## Band gap and electron affinity of films with (001) faces

Each of the 8 films with (001) faces in this table has its band gap and electron affinity from an r2SCAN calculation run in GPAW.

| crystal | crystal structure | film | band gap (eV) | electron affinity (eV) |
|---|---|---|---|---|
| InAs(001) | Pa-3 | 11.1 Å | 0.61 | 4.4 |
| TiO2(001) | Pnma | 4.5 Å | 2.57 | 4.1 |
| AlAs(001) | Pa-3 | 3.5 Å | 2.20 | 3.7 |
| Si(001) | diamond | 8.2 Å, H-capped | 1.72 | 3.6 |
| Ge(001) | diamond | 8.5 Å, H-capped | 1.60 | 3.4 |
| SrCaTe2(001) | – | 13 Å, Ca at the surface | 2.30 | 2.8 |
| CsI(001) | rock salt | 11.7 Å | 4.54 | 1.1 |
| RbCl(001) | rock salt | 13.4 Å | 5.48 | 0.8 |

Of all the crystals listed, RbCl(001) has the largest band gap (5.48 eV) and InAs(001) the smallest band gap (0.61 eV). Crystals with a larger band gap tend to have a smaller electron affinity. One pair that goes against it is TiO2(001) and Ge(001). Although TiO2(001) has the larger band gap, 2.57 eV compared with 1.60 eV, its electron affinity of 4.1 eV is larger than the 3.4 eV of Ge(001).